**Calculated mean nearest-neighbour distance and Young's modulus for crystals of space group P-3m1**

Each row is one of 13 crystals of space group P-3m1. The columns give mean nearest-neighbour distance and Young's modulus. Every value was calculated with PET-OMat-S, using UPET.

| crystal | mean nearest-neighbour distance (Å) | Young's modulus (GPa) |
|---|---|---|
| BaSrLi2Bi2 | 3.13 | 46 |
| Pb6SeS5 | 3.01 | 66 |
| TiNb3Al2Cu6 | 2.63 | 91 |
| NiPdSn2 | 2.65 | 95 |
| Ti3Al2Mo | 2.70 | 134 |
| Ni7IrSi4 | 2.34 | 177 |
| Hf4Sn2CN | 2.46 | 196 |
| Ga2Ni9Ge | 2.52 | 206 |
| Hf4Al2CN | 2.43 | 232 |
| ZrHfNbN3 | 2.25 | 316 |
| HfTiNbN3 | 2.19 | 340 |
| TaNb2C3 | 2.23 | 417 |
| ZrTaC2 | 2.28 | 438 |

For Young's modulus, ZrTaC2 leads with 438 GPa. BaSrLi2Bi2 comes last with 46 GPa. The trend is negative. A larger mean nearest-neighbour distance usually comes with a lower Young's modulus. Compare Ti3Al2Mo with TiNb3Al2Cu6. The mean nearest-neighbour distance of Ti3Al2Mo is larger, at 2.70 Å against 2.63 Å. The Young's modulus of Ti3Al2Mo is higher, at 134 GPa against 91 GPa. This breaks the trend. The tendency also breaks for Ga2Ni9Ge and Ni7IrSi4. Ga2Ni9Ge leads in mean nearest-neighbour distance with 2.52 Å to 2.34 Å. Its Young's modulus of 206 GPa is nonetheless higher than the 177 GPa found for Ni7IrSi4. Of the crystals listed, 4 contain carbon. On average, their Young's modulus is 321 GPa. For the others it is 163 GPa.